# Computed density and formation energy of crystals that contain nitrogen

I calculated density and formation energy for 12 crystals that contain nitrogen with revPBE, using SIESTA 5.4.2. The results are collected in the table below.

| crystal | structure | density (g/cm³) | formation energy (eV/atom) |
|---|---|---|---|
| TaNbN2 | P3m1 | 9.39 | -0.838 |
| Nb5C2N3 | C2/m | 7.88 | -0.910 |
| Sr2HfMoN4 | C2/m | 7.59 | -1.038 |
| HfTi3N4 | Cmmm | 7.53 | -1.769 |
| InN | wurtzite | 6.38 | 0.084 |
| Y3InN4 | Pmmm | 6.21 | -1.302 |
| ZrN | P6_3/mmc | 6.06 | -1.655 |
| Zr3N4 | Fd-3m | 5.63 | -1.641 |
| YZn2InSi2N6 | P1 | 5.19 | -0.760 |
| ScInN2 | P-4m2 | 4.95 | -0.806 |
| MgSnN2 | P3m1 | 4.71 | -0.211 |
| ScAlN2 | P3m1 | 3.25 | -1.532 |

The formation energy and the density do not appear to be related in any clear way here. The largest value of density in this set, 9.39 g/cm³, is that of TaNbN2. The smallest, 3.25 g/cm³, is that of ScAlN2.